### Computed values: maximum zone-centre phonon frequency without LO shift and bulk modulus of crystals of three elements

Each row is one of 10 crystals of three elements. The maximum zone-centre phonon frequency without LO shift and bulk modulus come from calculations with MACE-MPA-0. The program was MACE.

```
crystal   structure  max. phonon at Γ, no LO shift (cm⁻¹)  bulk modulus (GPa)
NbRuO4         Cmmm                                 608.4              203.03
Al2CO         I-42d                                 815.1              155.08
Ti2FePt3       R-3m                                 335.3              198.10
Ni4PtGe       P-6m2                                 262.0              189.65
Ta2NbN3        Imm2                                 549.6              349.68
Sn3CO8           C2                                1123.2               98.45
Al4NiCu      P4/mmm                                 361.4              104.04
In8NiAu        C222                                 152.4               42.16
ZrHfSi2      P2_1/m                                 349.7              151.78
Cu3AgPt2         Pm                                 213.4              165.19
```

The bulk modulus ranges from 42.16 GPa for In8NiAu to 349.68 GPa for Ta2NbN3. Sorting by maximum zone-centre phonon frequency without LO shift does not sort by bulk modulus. In this set they seem unrelated. Take the averages. The 3 crystals that contain nickel come to 111.95 GPa in bulk modulus, and the rest to 188.76 GPa.